# Films with (11-20) faces and their calculated electron affinity, minimum direct gap and ionisation energy

The table below lists the electron affinity, minimum direct gap and ionisation energy of 12 films with (11-20) faces, calculated with LDA in CP2K 2026.2. The calculations were performed on crystal structures that had first been relaxed with r2SCAN.

```
crystal	crystal structure	film	electron affinity (eV)	minimum direct gap (eV)	ionisation energy (eV)
RbSbF6(11-20)	R-3	11.6 Å	4.94	5.008	9.937
AlInO3(11-20)	R3m	9.7 Å	4.74	1.320	6.001
GaAlP2(11-20)	P3m1	5.8 Å	4.73	1.221	5.890
InBP2(11-20)	P3m1	3.6 Å	4.61	0.836	5.442
ZnHg4Te5(11-20)	R3m	6.8 Å	4.14	1.008	5.152
Mg2PCl(11-20)	P-6m2	13.4 Å	4.13	1.153	5.164
In3P2N(11-20)	P3m1	3.9 Å	4.09	1.595	5.638
ZnCdHgTe3(11-20)	P3m1	9.0 Å	4.09	1.232	5.317
CdSiSbN(11-20)	P3m1	7.8 Å	4.00	1.049	5.051
Al2O3(11-20)	R3m	4.5 Å	3.73	3.044	6.554
CdPbSeS(11-20)	R3m	4.0 Å	3.71	2.052	5.319
ZnS(11-20)	R3m	5.7 Å	3.66	2.550	6.205
```

The minimum direct gap and the ionisation energy tend to increase together: crystals with a larger minimum direct gap mostly show a higher ionisation energy. Mg2PCl(11-20) departs from this tendency: its minimum direct gap is larger than that of InBP2(11-20) (1.153 eV against 0.836 eV), yet its ionisation energy is lower (5.164 eV against 5.442 eV). A further exception is found for CdPbSeS(11-20) and GaAlP2(11-20). Although CdPbSeS(11-20) has the larger minimum direct gap (2.052 eV against 1.221 eV), its ionisation energy of 5.319 eV is lower than that of GaAlP2(11-20), which is 5.890 eV.